# Calculated band gap and density of crystals that contain barium

The table below gives the band gap and density for 10 crystals that contain barium. All values were obtained from LDA calculations carried out in the unnamed code.

```
crystal           structure  band gap (eV)  density (g/cm³)
BaAu5                P6/mmm           0.00             15.0
BaPbO3                 Imma           0.30              8.6
Ba2HfTiO6            P4/mmm           1.88              7.6
BaSn3              P6_3/mmc           0.00              7.0
BaZrO3     cubic perovskite           3.20              6.4
BaO2                 I4/mmm           1.93              6.1
BaGe              NiAs type           0.00              5.2
Ba2Cl2O                Ibam           3.02              4.5
BaTiS3             P6_3/mmc           0.00              4.4
BaMg2              P6_3/mmc           0.00              3.3
```

Of all entries, the density is highest for BaAu5, at 15.0 g/cm³, and lowest for BaMg2, at 3.3 g/cm³. No systematic correlation between the band gap and the density is apparent in these data.

As is usual for LDA, the calculated band gaps are expected to be smaller than measured ones.